# Volume per atom, formation energy, density of states near the Fermi level and density of crystals that contain germanium from calculation

For this numerical experiment the volume per atom, formation energy, density of states near the Fermi level and density of 7 crystals that contain germanium were calculated with r2SCAN, using the unnamed plane-wave code, and the results are collected in the following table.

```
crystal	structure	volume per atom (Å³)	formation energy (eV/atom)	DOS within 0.2 eV of the Fermi level (states/eV per atom)	density (g/cm³)
BaIrGe	P4/nmm	29.5	-0.6738	0.627	7.5
GeSn	Imm2	28.9	0.0742	0.067	5.5
LaNi2Ge2	I4/mmm	17.3	-0.7014	0.748	7.7
Hf2V2SiGe	P4mm	16.1	-0.7404	0.391	9.6
Ti3Ta3SiGe2	P-62m	16.0	-0.5757	0.746	9.9
Ni2PdRuSi2Ge2	Pm	13.7	-0.3973	0.259	8.0
Ni3PdSiGe3	Pm	13.7	-0.3236	0.292	8.0
```

A general tendency emerges from the data, in that a lower density of states near the Fermi level is usually found in crystals with a higher formation energy. One pair that departs from this trend is Ti3Ta3SiGe2 and Hf2V2SiGe. Although the formation energy of Ti3Ta3SiGe2 is higher (-0.5757 eV/atom compared with -0.7404 eV/atom), its density of states near the Fermi level of 0.746 states/eV per atom is higher than the 0.391 states/eV per atom found for Hf2V2SiGe.